**Crystals of four elements: elastic constant C12, formation energy and density**

Calculations with MACE-MPA-0 in MACE gave the elastic constant C12, formation energy and density listed here. The table holds 10 crystals of four elements.

```
crystal,C12 (GPa),formation energy (eV/atom),density (g/cm³)
Ba2TaAlO6 (P4/mmm),96.76,-3.0719,7.177
Mn2CdFe4Ge (R-3m),95.07,0.1702,8.379
Ba2TaIrO6 (P4/mmm),106.79,-2.4430,8.782
Na2NbSbO6 (P4/mmm),64.11,-2.1097,4.682
Mg3Cd2Se2S3 (R3m),42.30,-1.0476,3.521
ZnCd2HgO4 (P3m1),73.00,-0.9985,7.123
LaAl2BiO6 (P4/mmm),137.06,-2.8068,7.458
ScGaCu2S4 (I-42m),70.64,-0.8611,3.782
Mg3Cu5SeS7 (P3m1),52.19,-0.5825,3.538
InAgAuPd (F-43m),109.13,-0.2319,12.091
```

- The highest elastic constant C12 in the table belongs to LaAl2BiO6. The lowest belongs to Mg3Cd2Se2S3.
- Elastic constant C12 and density tend to go together. Where the elastic constant C12 is higher, the density is usually higher too.
- LaAl2BiO6 and Ba2TaIrO6 are one exception. The elastic constant C12 of LaAl2BiO6 is higher (137.06 GPa against 106.79 GPa). But its density is lower (7.458 g/cm³ against 8.782 g/cm³).
- Consider the 3 crystals that contain sulfur. On average their elastic constant C12 is 55.04 GPa. The remaining crystals average 97.42 GPa.

These calculations do not show whether all of these crystals can be made. Some exist only on paper.